The table lists the mean nearest-neighbour distance and surface energy of 10 films with (110) faces that contain nitrogen. All values were calculated with PET-OMAD-S in UPET 0.3.1.

```
crystal	crystal structure	film	mean nearest-neighbour distance (Å)	surface energy (J/m²)
InN(110)	rock salt	11.7 Å	2.2711	1.670
YScInN3(110)	I4mm	4.7 Å	2.2052	0.944
Zr2HfN3(110)	I4/mmm	9.1 Å	2.1906	1.429
Hf3TiC2N2(110)	P4mm	9.1 Å	2.1509	1.548
Ti2N(110)	rutile	10.4 Å	2.0339	2.320
LiZnN(110)	half-Heusler	6.9 Å	1.9785	1.065
InAlN2(110)	I-42d	8.3 Å	1.9169	1.862
AlN(110)	zinc blende	9.3 Å	1.8478	2.356
MgSiN2(110)	I-42d	8.2 Å	1.7952	2.176
BN(110)	zinc blende	15.3 Å	1.5344	3.030
```

Crystals with a larger mean nearest-neighbour distance mostly have a lower surface energy. InN(110) has a larger mean nearest-neighbour distance than LiZnN(110) (2.2711 Å against 1.9785 Å). Yet its surface energy is higher: 1.670 J/m² against 1.065 J/m². Compare Ti2N(110) and InAlN2(110) as well. The mean nearest-neighbour distance is 2.0339 Å for Ti2N(110) and 1.9169 Å for InAlN2(110). The larger mean nearest-neighbour distance thus belongs to Ti2N(110). Even so, the surface energy of Ti2N(110) (2.320 J/m²) is higher than that of InAlN2(110) (1.862 J/m²). InN(110) has the largest mean nearest-neighbour distance in the table, 2.2711 Å. The smallest mean nearest-neighbour distance belongs to BN(110), with 1.5344 Å.